**Computed maximum shift of a host atom and outward shift of the neighbours of germanium vacancies**

We calculated the maximum shift of a host atom and outward shift of the neighbours of 20 germanium vacancies with r2SCAN, using VASP 6.6.1, and collected the results in the table below.

| crystal | crystal structure | defect | max. shift of a host atom (Å) | mean outward shift of neighbours (Å) |
|---|---|---|---|---|
| Si2GeSn | P-4m2 | Ge vacancy, cell of 31 atoms | 0.392 | -0.34 |
| SiGe5N8 | I-4 | Ge vacancy (site 2 of 2), cell of 27 atoms | 0.080 | 0.00 |
| Si4Ge3Sn | Pmm2 | Ge vacancy (site 1 of 2), cell of 31 atoms | 2.471 | -0.66 |
| Ge7Sn | P3m1 | Ge vacancy (site 1 of 7), cell of 31 atoms | 0.256 | -0.23 |
| Ge4Te3S | Pm | Ge vacancy (next to 1 S and 5 Te), cell of 31 atoms | 0.269 | 0.02 |
| Si6Ge5Sn | P3m1 | Ge vacancy (site 1 of 5), cell of 35 atoms | 0.275 | -0.26 |
| Ge6Te5Se | Cm | Ge vacancy (site 2 of 6), cell of 35 atoms | 0.193 | 0.01 |
| SiGe | Imm2 | Ge vacancy (next to 3 Ge and 1 Si), cell of 31 atoms | 0.265 | -0.14 |
| Si3Ge2 | R-3m | Ge vacancy (next to 4 Ge), cell of 29 atoms | 0.392 | -0.37 |
| Cd2SiGeAs4 | I-4 | Ge vacancy, cell of 31 atoms | 0.658 | -0.57 |
| SiGe2C | P-4m2 | Ge vacancy, cell of 31 atoms | 0.546 | -0.09 |
| Ge3N4 | Fd-3m | Ge vacancy (4-fold site), cell of 27 atoms | 0.285 | 0.27 |
| Ge3SnO8 | P2 | Ge vacancy (site 1 of 3), cell of 23 atoms | 0.195 | 0.08 |
| GeSb2Te4 | – | Ge vacancy, sheet, cell of 27 atoms | 0.257 | -0.14 |
| BaAlGe | P-6m2 | Ge vacancy, cell of 23 atoms | 0.076 | -0.08 |
| Li2CdGe | Heusler | Ge vacancy, cell of 31 atoms | 0.082 | 0.00 |
| Si5Ge3 | Amm2 | Ge vacancy (site 2 of 2), cell of 31 atoms | 2.206 | -0.62 |
| Si6Ge | R3m | Ge vacancy (site 1 of 2), cell of 41 atoms | 0.650 | -0.33 |
| Si2GeN4 | P2_1/m | Ge vacancy, cell of 27 atoms | 0.213 | 0.08 |
| K3AuGe4 | Pmmn | Ge vacancy (site 2 of 2), cell of 31 atoms | 0.531 | -0.05 |

Broadly speaking, the crystals whose outward shift of the neighbours is larger are the ones whose maximum shift of a host atom is smaller. One exception is the Ge vacancy in Ge3N4 compared with the Ge vacancy in BaAlGe: the Ge vacancy in Ge3N4 has the larger outward shift of the neighbours of the two (0.27 Å against -0.08 Å), yet its maximum shift of a host atom is larger (0.285 Å against 0.076 Å). We see this again when comparing the Ge vacancy in K3AuGe4 with the Ge vacancy in Ge7Sn. The outward shift of the neighbours is -0.05 Å for the Ge vacancy in K3AuGe4 and -0.23 Å for the Ge vacancy in Ge7Sn, and the maximum shift of a host atom is 0.531 Å and 0.256 Å respectively, so the Ge vacancy in K3AuGe4 combines the larger outward shift of the neighbours with the larger maximum shift of a host atom of the two. For the maximum shift of a host atom, the range runs from 0.076 Å for the Ge vacancy in BaAlGe up to 2.471 Å for the Ge vacancy in Si4Ge3Sn.